### Table of crystals that contain antimony with their bulk modulus and volume per atom

The table lists the bulk modulus and volume per atom of 9 crystals that contain antimony, calculated with PET-OMat-S in UPET 0.3.1. We take the mean atomic mass from the chemical formula. No calculation is needed for it.

```
crystal           bulk modulus (GPa)  mean atomic mass (u)  volume per atom (Å³)
AlGa2In3Sb6 (C2)                  40                103.45                  33.2
GaIn4Sb3As2 (Cm)                  42                104.41                  32.3
Al3In5Sb6P2 (Pm)                  45                 90.47                  31.2
GeBiSbTe4 (P2/m)                  34                130.54                  31.1
Al2Ga2Sb3As (C2)                  50                 79.20                  28.4
Ga2InSbP2 (Imm2)                  57                 73.00                  25.4
Ga3SbP2 (I-4m2)                   62                 65.48                  23.7
Ti2AlNi2Sb (R3m)                 117                 60.31                  16.5
Ti6AlBSb (P-6)                   121                 49.64                  16.3
```

When we move to crystals whose bulk modulus is higher, the mean atomic mass mostly becomes lower. GaIn4Sb3As2 runs against this tendency: its bulk modulus is higher than that of AlGa2In3Sb6 (42 GPa against 40 GPa), yet its mean atomic mass is higher (104.41 u against 103.45 u). Of all entries, Ti6AlBSb has the highest bulk modulus, at 121 GPa, and GeBiSbTe4 the lowest bulk modulus, at 34 GPa.